The values of band gap and density shown here for 12 crystals of space group Imm2 that contain phosphorus come from r2SCAN calculations carried out in the unnamed code.

```
crystal    band gap (eV)  density (g/cm³)
AlGa2P3            1.912              3.5
Ga5AsP4            1.707              4.4
Al5AsP3N           1.586              2.9
Al3SbAsP           1.421              3.5
TiSnP2N6           1.214              3.9
Ga5AsP3N           0.873              4.7
In3SbP2            0.316              5.1
In5AsP3N           0.200              5.3
Ga3Bi2P            0.000              6.6
In5Sb2P3           0.000              5.2
Ta2AsP             0.000             11.7
AlIn3P2N2          0.000              5.0
```

The band gap decreases step by step along Al5AsP3N 1.586 eV, Ga5AsP3N 0.873 eV, In5AsP3N 0.200 eV, in which one element is replaced by the one below it in the same group. A higher density tends to go with a smaller band gap, although not in every case. One exception is In5AsP3N against AlIn3P2N2: In5AsP3N has the higher density (5.3 g/cm³ against 5.0 g/cm³), yet its band gap is larger, at 0.200 eV compared with 0.000 eV. Likewise, Ga5AsP4 and Al3SbAsP do not follow the trend. The density of Ga5AsP4 is higher, at 4.4 g/cm³ against 3.5 g/cm³ for Al3SbAsP, yet the band gap of Ga5AsP4, 1.707 eV, is larger than that of Al3SbAsP, 1.421 eV. Of the crystals in the table, 4 contain indium. Their mean band gap is 0.129 eV, while that of the others is 1.089 eV.